# Density, formation energy and volume per atom of crystals that contain tin

For 6 crystals that contain tin, the density, formation energy and volume per atom were calculated with r2SCAN-L in VASP 6.6.1 and are given in the table. The mean atomic mass column follows directly from the formula, not from the calculations.

\begin{tabular}{lrrrrr}
\hline
crystal & structure & density (g/cm³) & formation energy (eV/atom) & mean atomic mass (u) & volume per atom (Å³) \\
\hline
SnC7 & P-43m & 5.16 & 1.298 & 25.3 & 8.15 \\
SnSiO4 & P6\_3 & 3.08 & -2.078 & 35.1 & 18.93 \\
CaCu2Sn2 & Cmcm & 6.20 & -0.274 & 80.9 & 21.69 \\
CoSn & P6/mmm & 8.75 & -0.024 & 88.8 & 16.85 \\
Re3Sn & Pm-3n & 17.37 & 0.660 & 169.3 & 16.19 \\
Au7Sn & Fm-3m & 16.58 & 0.009 & 187.2 & 18.75 \\
\hline
\end{tabular}

- Where the volume per atom is larger, the formation energy is usually lower.
- CaCu2Sn2 does not follow this tendency. Compared with SnSiO4, it has the larger volume per atom (21.69 Å³ against 18.93 Å³), but the higher formation energy (−0.274 eV/atom against −2.078 eV/atom).
- SnSiO4 and Au7Sn have nearly the same volume per atom (18.93 Å³ and 18.75 Å³), but their formation energy differs clearly (−2.078 eV/atom and 0.009 eV/atom).
- Among the crystals listed, the formation energy is highest for SnC7 at 1.298 eV/atom and lowest for SnSiO4 at −2.078 eV/atom.